For 20 films with (010) faces, mean nearest-neighbour distance and surface energy were computed at the PET-OMat-S level using UPET 0.3.1 and are summarized in the table.

| crystal | crystal structure | film | mean nearest-neighbour distance (Å) | surface energy (J/m²) |
|---|---|---|---|---|
| Si3GeC4(010) | Cm | 4.3 Å | 1.72 | 1.399 |
| ZrTiO4(010) | P2_1/m | 7.2 Å | 1.89 | 0.606 |
| AlGaIn2N4(010) | Cm | 8.4 Å | 1.95 | 1.431 |
| Ti3WCN(010) | Imm2 | 8.6 Å | 2.04 | 1.786 |
| ScAlN2(010) | Pmmn | 10.9 Å | 2.09 | 0.976 |
| ZrTiN2(010) | C2/m | 4.7 Å | 2.13 | 2.488 |
| Si6Ge3C(010) | Cm | 5.6 Å | 2.19 | 1.184 |
| LiGaS2(010) | Pna2_1 | 7.9 Å | 2.27 | 0.425 |
| Al2GaP3(010) | Imm2 | 11.6 Å | 2.36 | 0.922 |
| NiPdSi2(010) | Pmmn | 9.9 Å | 2.37 | 1.227 |
| MnFe2(010) | Cmmm | 6.0 Å | 2.41 | 2.493 |
| TaTlS3(010) | Pnma | 6.9 Å | 2.41 | 0.107 |
| ZrHfNiP(010) | P2_1/m | 5.4 Å | 2.44 | 1.983 |
| NbIrGe(010) | Pnma | 7.8 Å | 2.52 | 2.067 |
| WMoSi4(010) | Cmmm | 11.7 Å | 2.56 | 2.192 |
| Y2AlRe2Sb(010) | Amm2 | 6.3 Å | 2.69 | 1.704 |
| NbWMo(010) | Fmm2 | 11.3 Å | 2.72 | 2.741 |
| InAs(010) | rock salt | 6.1 Å | 2.81 | 0.500 |
| InSbTe3(010) | Cc | 16.3 Å | 2.84 | 0.104 |
| InAgSn(010) | Cm | 10.6 Å | 2.99 | 0.407 |

The surface energy ranges from 0.104 J/m² for InSbTe3(010) to 2.741 J/m² for NbWMo(010). Surface energy varies independently of mean nearest-neighbour distance across the listed crystals, as far as the table shows.